The following table summarises volume per atom and effective hole mass for 14 crystals that contain hafnium. The values were computed in GPAW at the PBE+D3(BJ) level. The mean atomic mass follows directly from the formula of each crystal and is not a calculated result.

| crystal | volume per atom (Å³) | hole mass (mₑ) | mean atomic mass (u) |
|---|---|---|---|
| HfSnSe3S (P3m1) | 24.119 | 0.55 | 94 |
| ZrHf3Se4S4 (P3m1) | 22.971 | 0.29 | 89 |
| Hf2SeS3 (P3m1) | 22.207 | 0.30 | 89 |
| HfPt2S6 (P-31m) | 20.216 | 0.63 | 85 |
| ZrHfSe2S2 (Cm) | 22.956 | 0.30 | 82 |
| HfSn2Se2S4 (Cm) | 23.454 | 0.52 | 78 |
| ZrHf4S10 (C2/m) | 21.658 | 0.65 | 75 |
| Hf2Sn2SeS7 (P3m1) | 22.460 | 0.55 | 75 |
| Hf3TiS8 (P2/m) | 20.797 | 0.58 | 70 |
| Zr2Hf3S10 (C2/m) | 21.659 | 0.64 | 69 |
| ZrHfS4 (P2/m) | 21.661 | 0.64 | 66 |
| ZrHfTiS6 (R3) | 20.470 | 0.53 | 57 |
| HfSb2H2O6 (P-3m1) | 15.382 | 2.47 | 47 |
| HfTi3N4Cl4 (Cmm2) | 17.190 | 0.36 | 43 |

The mean atomic mass and the volume per atom tend to rise together, with a higher mean atomic mass usually accompanied by a larger volume per atom. The tendency does not hold for HfPt2S6 compared with ZrHfS4. With mean atomic mass values of 85 u and 66 u, their volumes per atom are 20.216 Å³ and 21.661 Å³, so the volume per atom of HfPt2S6 is smaller. If the table is divided, the 6 crystals that contain selenium give a mean volume per atom of 23.028 Å³, and the others give 19.879 Å³. For HfSnSe3S, a volume per atom of 24.119 Å³ is obtained, the largest in the table. The smallest, 15.382 Å³, is obtained for HfSb2H2O6.